Below are 8 point defects in crystals that contain cobalt with their maximum atomic spin moment, outward shift of the neighbours and defect formation energy. The values come from LDA calculations in the unnamed code.

```
crystal     crystal structure                                                                                              defect  max. spin moment of an atom (μB)  mean outward shift of neighbours (Å)  defect formation energy (eV)
Ti4Co7Ge6               Im-3m                                                                 Co-on-Ti antisite, cell of 34 atoms                              0.84                                 -0.06                         2.387
Co                        fcc                                                                        Co vacancy, cell of 26 atoms                              1.67                                 -0.01                         2.125
Co2P                   I4/mmm                                P vacancy, +1.5% biaxial strain in the (001) plane, cell of 23 atoms                              0.30                                 -0.05                         4.603
FeCoNi                   Imm2                                                                        Fe vacancy, cell of 26 atoms                              2.48                                 -0.02                         1.978
CoO                      R-3m                                                                         O vacancy, cell of 27 atoms                              2.14                                 -0.14                         2.727
Fe3CoNiPt                P3m1                             Co-on-Fe antisite (next to 3 Co, 6 Fe, 3 Ni and 2 Pt), cell of 36 atoms                              2.53                                  0.00                        -0.067
MnCoNi3Pt3              P-4m2                             Pt-on-Ni antisite (next to 2 Co, 2 Mn, 2 Ni and 6 Pt), cell of 32 atoms                              2.84                                  0.04                         0.087
Fe3CoB2                  Fmm2  Fe vacancy (next to 4 B, 3 Co and 8 Fe), +1.6% biaxial strain in the (010) plane, cell of 23 atoms                              1.63                                 -0.03                         2.439
```

Of all the entries, the Pt-on-Ni antisite in MnCoNi3Pt3 has the largest maximum atomic spin moment, at 2.84 μB. The smallest is that of the P vacancy in Co2P, at 0.30 μB. On the whole, the maximum atomic spin moment is smaller where the defect formation energy is higher.

Compare the O vacancy in CoO with the Co-on-Ti antisite in Ti4Co7Ge6: the defect formation energy is 2.727 eV and 2.387 eV respectively, so the O vacancy in CoO has the higher defect formation energy, yet its maximum atomic spin moment is larger (2.14 μB against 0.84 μB). Averaged over the 3 crystals that contain nickel, the maximum atomic spin moment is 2.62 μB, against 1.32 μB for the rest.